All 6 films that contain aluminium in the table were calculated in Quantum ESPRESSO with PBE+D3(BJ), and the minimum direct gap and electron affinity given are the resulting values. The geometries used here come from an earlier relaxation with r2SCAN.

| crystal | crystal structure | film | minimum direct gap (eV) | electron affinity (eV) |
|---|---|---|---|---|
| AlIn2P2N(11-20) | P3m1 | 7.7 Å | 0.96 | 4.39 |
| Al2PN(11-20) | P3m1 | 10.5 Å | 0.98 | 3.98 |
| Al7Sb2As5(110) | – | 14 Å, Sb at the surface | 1.00 | 4.35 |
| Al7As5P2(110) | – | 14 Å, P at the surface | 1.37 | 4.50 |
| AlAs(110) | – | 14 Å, As at the surface | 1.42 | 4.41 |
| AlN(110) | zinc blende | 9.3 Å | 2.92 | 2.95 |

The minimum direct gap is largest for AlN(110) and smallest for AlIn2P2N(11-20), at 2.92 eV and 0.96 eV respectively. Across these crystals, the minimum direct gap and the electron affinity do not appear to be related in any obvious way.